## Calculated gap between filled and empty levels and maximum atomic spin moment of point defects in crystals that contain chlorine

The table lists gap between filled and empty levels and maximum atomic spin moment for 8 point defects in crystals that contain chlorine, calculated with PBEsol in GPAW. The crystal structures were relaxed with PBE beforehand.

```
crystal	crystal structure	defect	gap between filled and empty levels (eV)	max. spin moment of an atom (μB)
MgCl2	P4_2/mnm	S-doped, −1% biaxial strain in the (001) plane, cell of 24 atoms	0.904	0.4
Li2BrCl	P4/mmm	Pb-doped, cell of 32 atoms	0.678	0.2
TiZnCl2O2	–	S-doped, sheet, cell of 24 atoms	0.603	0.4
Cd2HgCl6	–	Cd vacancy, sheet, cell of 26 atoms	0.179	0.1
RbVCl3	P6_3/mmc	16.7% S	0.000	2.1
KAuCl4	P2_1/c	Pt-doped, cell of 24 atoms	0.000	0.5
ScAlCl6	R-3	Hg-doped, cell of 32 atoms	0.000	0.1
TlCl	rock salt	Te-doped, cell of 32 atoms	0.000	0.2
```

Sorting the entries by maximum atomic spin moment does not produce any clear trend in gap between filled and empty levels.